# Volume per atom, density of states near the Fermi level and density in crystals of space group I-4m2 that contain nitrogen, calculated values

Calculated data: volume per atom, density of states near the Fermi level and density of 14 crystals of space group I-4m2 that contain nitrogen. Method: PBEsol. Program: VASP. Mean atomic mass does not depend on the calculations. The formula fixes it.

| crystal | mean atomic mass (u) | volume per atom (Å³) | DOS within 0.2 eV of the Fermi level (states/eV per atom) | density (g/cm³) |
|---|---|---|---|---|
| HfTi2TaN4 | 64 | 10.167 | 0.411 | 10.44 |
| Hf2TiNbN4 | 69 | 10.675 | 0.407 | 10.77 |
| Zr2HfTiN4 | 58 | 11.146 | 0.360 | 8.66 |
| Nb4CN2 | 59 | 11.888 | 0.466 | 8.21 |
| Ti2W2CN | 82 | 12.347 | 0.753 | 10.97 |
| Ti2Mo2CN | 52 | 12.382 | 0.801 | 7.01 |
| W4SN | 130 | 13.613 | 0.800 | 15.89 |
| Al3AsN2 | 31 | 13.707 | 0.142 | 3.71 |
| LaTaCd2N4 | 75 | 13.979 | 0.066 | 8.92 |
| TiSeSN2 | 37 | 14.091 | 0.607 | 4.41 |
| Al5As2N3 | 33 | 14.399 | 0.208 | 3.77 |
| Ga3AsN2 | 52 | 14.551 | 0.095 | 5.94 |
| Ga3SbN2 | 60 | 16.196 | 0.372 | 6.13 |
| Ga3Sb2N | 78 | 21.759 | 0.320 | 5.94 |

A higher density mostly goes with a higher mean atomic mass in this table. An example that breaks the trend is Zr2HfTiN4, whose density of 8.66 g/cm³ is higher than the 5.94 g/cm³ of Ga3Sb2N, but whose mean atomic mass of 58 u is lower than the 78 u of Ga3Sb2N. Ga3Sb2N: heavier atoms than Zr2HfTiN4, yet less dense. Cause: volume per atom 21.759 Å³ against 11.146 Å³. The highest density is that of W4SN, at 15.89 g/cm³. The lowest density is that of Al3AsN2, at 3.71 g/cm³. Split the table by whether the crystals contain arsenic. The 3 that do have a mean density of 4.47 g/cm³. The others average 8.85 g/cm³.